**Calculated density and lattice parameter a of crystals of space group P4/nmm that contain nitrogen**

For 9 crystals of space group P4/nmm that contain nitrogen, the table gives density and lattice parameter a as calculated with LDA in VASP 6.6.1. Unlike the other columns, the mean atomic mass comes from the formula, not from the calculations.

| crystal | density (g/cm³) | mean atomic mass (u) | a (Å) |
|---|---|---|---|
| TaMoN | 13.4 | 97.0 | 3.0543 |
| TiTa2N | 13.0 | 105.9 | 3.0951 |
| TaNbN | 12.5 | 96.0 | 3.1069 |
| TiTaN | 11.2 | 80.9 | 3.0840 |
| TaAlN | 9.6 | 74.0 | 2.9220 |
| ScHfN2 | 9.5 | 62.9 | 3.1435 |
| LaNiBN | 7.5 | 55.6 | 3.6978 |
| TiV2N | 6.1 | 40.9 | 2.9719 |
| TiVN | 5.9 | 37.6 | 2.9886 |

Looking at the lattice parameter a alone, the range runs from 2.9220 Å for TaAlN to 3.6978 Å for LaNiBN. Across the table, the mean atomic mass and the lattice parameter a vary without a clear connection.